The table lists 6 crystals of space group P-4m2 with their basal-plane Drude plasma energy, product of resistivity and mean free path, electron–phonon coupling constant and density. I calculated all values with PBEsol in the unnamed code.

| crystal | basal-plane Drude plasma energy (eV) | resistivity × mean free path (×10⁻¹⁶ Ω m²) | electron–phonon coupling λ | density (g/cm³) |
|---|---|---|---|---|
| TiWC2 | 5.213 | 11.0 | 0.58 | 8.36 |
| In2Cu2SnSb | 6.484 | 12.5 | 0.38 | 7.73 |
| TiTaC2 | 4.713 | 12.7 | 0.35 | 7.89 |
| In2Au2SnSb | 5.989 | 13.2 | 0.62 | 9.81 |
| Zr2PdSb3 | 4.452 | 19.8 | 0.45 | 8.31 |
| Zr2AlSb3 | 4.345 | 22.5 | 0.32 | 7.22 |

In2Au2SnSb has the highest density here (9.81 g/cm³), while Zr2AlSb3 has the lowest (7.22 g/cm³). As a rule, the electron–phonon coupling constant is larger where the density is higher, with some exceptions. I note an exception in TiTaC2 and In2Cu2SnSb. The density is 7.89 g/cm³ for TiTaC2 and 7.73 g/cm³ for In2Cu2SnSb, and the electron–phonon coupling constant is 0.35 and 0.38, so the electron–phonon coupling constant of TiTaC2 is smaller. For TiWC2 and Zr2PdSb3, a near match in density (8.36 g/cm³, 8.31 g/cm³) comes with a clear gap in electron–phonon coupling constant (0.58, 0.45).